Here are 7 lanthanum interstitials with their density of states near the Fermi level and defect formation energy. The values come from PBEsol calculations run in VASP.

| crystal | crystal structure | defect | DOS within 0.4 eV of the Fermi level (states/eV per atom) | defect formation energy (eV) |
|---|---|---|---|---|
| LaSn3 | Cu3Au type | La interstitial, cell of 33 atoms | 0.5 | 0.474 |
| La5Sb3 | P6_3/mcm | La interstitial, cell of 33 atoms | 1.0 | 1.066 |
| LaPb3 | P4/mmm | La interstitial, +1% biaxial strain in the (001) plane, cell of 33 atoms | 0.6 | 1.225 |
| BaLaMg4 | F-43m | La interstitial, cell of 25 atoms | 0.9 | 1.600 |
| LaPt2Si2 | I4/mmm | La interstitial, cell of 26 atoms | 0.4 | 4.489 |
| LaBi | rock salt | La interstitial, cell of 33 atoms | 0.3 | 4.669 |
| LaIrSi3 | I4mm | La interstitial, cell of 26 atoms | 0.4 | 5.983 |

The defect formation energy ranges from 0.474 eV for the La interstitial in LaSn3 up to 5.983 eV for the La interstitial in LaIrSi3. Crystals with a higher defect formation energy mostly have a lower density of states near the Fermi level, though not in every case. It doesn't hold for the La interstitial in BaLaMg4 and the La interstitial in LaSn3. With 1.600 eV against 0.474 eV, the La interstitial in BaLaMg4 has the higher defect formation energy of the two, yet its density of states near the Fermi level (0.9 states/eV per atom) is higher than that of the La interstitial in LaSn3 (0.5 states/eV per atom). Note on the defects: they are neutral, and the reference for added or removed atoms is the pure elements.